The table below lists gap between filled and empty levels and maximum atomic spin moment for 9 point defects in crystals that contain nitrogen, all calculated with mBEEF in VASP 6.6.1. The structures used here had already been relaxed with HSE06.

| crystal | crystal structure | defect | gap between filled and empty levels (eV) | max. spin moment of an atom (μB) |
|---|---|---|---|---|
| Si2N2O | Cmc2_1 | Mn-doped, cell of 40 atoms | 1.20 | 2.656 |
| CuPN2 | I-42d | Pd-doped, cell of 64 atoms | 0.81 | 0.632 |
| ZnCN2 | I-42d | Ga-doped, cell of 32 atoms | 0.86 | 0.587 |
| HC2N3 | Cmc2_1 | N interstitial, cell of 49 atoms | 1.23 | 0.549 |
| GaN | zinc blende | Se-doped, cell of 32 atoms | 0.91 | 0.401 |
| AgCSN | Pnnm | Sb-doped, cell of 64 atoms | 0.29 | 0.220 |
| ZnGeN2 | Pna2_1 | Si-doped, cell of 32 atoms | 0.73 | 0.216 |
| Mg2AsN3 | Cmc2_1 | S-doped, cell of 48 atoms | 0.32 | 0.215 |
| Si3Sn3N8 | C2 | N vacancy (site 1 of 4), cell of 27 atoms | 0.29 | 0.148 |

At one end of the maximum atomic spin moment range we find Mn-doped Si2N2O with 2.656 μB, and at the other end the N vacancy in Si3Sn3N8 with 0.148 μB. If you compare crystals two at a time, the one with the larger maximum atomic spin moment mostly also has the larger gap between filled and empty levels. The tendency does not hold for Pd-doped CuPN2 compared with the N interstitial in HC2N3. Although the maximum atomic spin moment of Pd-doped CuPN2 is larger, at 0.632 μB against 0.549 μB, its gap between filled and empty levels of 0.81 eV is smaller than the 1.23 eV of the N interstitial in HC2N3.